The table lists density of states near the Fermi level, mean nearest-neighbour distance and work function for 7 films with (001) faces that contain arsenic, calculated with PBE in GPAW 26.7.0.

| crystal | crystal structure | film | DOS within 0.2 eV of the Fermi level (states/eV per atom) | mean nearest-neighbour distance (Å) | work function (eV) |
|---|---|---|---|---|---|
| Sc2AlAs3(001) | Immm | 17.2 Å | 0.17 | 2.65 | 4.125 |
| VAs(001) | Pnma | 9.4 Å | 0.94 | 2.45 | 4.622 |
| Mo3Ge4As2(001) | – | 12 Å, As at the surface | 0.80 | 2.71 | 4.709 |
| AlAs(001) | – | 8 Å, Al at the surface | 0.55 | 2.60 | 4.832 |
| Mn2As(001) | P4/nmm | 12.6 Å | 1.03 | 2.48 | 3.569 |
| AlSb2As3(001) | – | 8 Å, Sb at the surface | 0.44 | 2.61 | 4.441 |
| YAs(001) | rock salt | 14.6 Å | 0.10 | 2.87 | 4.019 |

Sorting by density of states near the Fermi level roughly reverses the order by mean nearest-neighbour distance: the higher the density of states near the Fermi level, the smaller the mean nearest-neighbour distance, on the whole. Not every pair follows the rule. The density of states near the Fermi level of Mo3Ge4As2(001) is higher than that of AlSb2As3(001), 0.80 states/eV per atom against 0.44 states/eV per atom, yet its mean nearest-neighbour distance, 2.71 Å, is larger than that of AlSb2As3(001), 2.61 Å. At the top in density of states near the Fermi level stands Mn2As(001) with 1.03 states/eV per atom, at the bottom YAs(001) with 0.10 states/eV per atom.